## Band gaps of crystals with the half-Heusler structure

For this table we took 11 crystals with the half-Heusler structure and ran LDA calculations in Elk to get their band gaps. The structures we used had already been relaxed with PBE, a different method from the one used here. The mean atomic mass column came from the formulas, not from the calculations.

| crystal | band gap (eV) | mean atomic mass (u) |
|---|---|---|
| TiPtSn | 0.8 | 121 |
| ScPdSb | 0.3 | 91 |
| TiNiSn | 0.4 | 75 |
| VFeSb | 0.3 | 76 |
| MgCuN | 0.0 | 34 |
| HfPtSn | 0.9 | 164 |
| ZrPtSn | 1.0 | 135 |
| MgAuN | 0.0 | 78 |
| HfPtGe | 0.9 | 149 |
| NbFeSb | 0.5 | 90 |
| TaFeSb | 0.8 | 120 |

In the series VFeSb 0.3 eV, NbFeSb 0.5 eV, TaFeSb 0.8 eV, where only one element changed down a group, the band gap went up each time. On the whole, mean atomic mass and band gap moved together here. Where the mean atomic mass was higher, the band gap was mostly larger. An exception we marked was MgAuN. Its mean atomic mass of 78 u was higher than the 75 u of TiNiSn, but its band gap of 0.0 eV came out smaller than the 0.4 eV of TiNiSn. Among the 4 crystals that contain platinum, the average band gap was 0.9 eV, against 0.3 eV among all the others.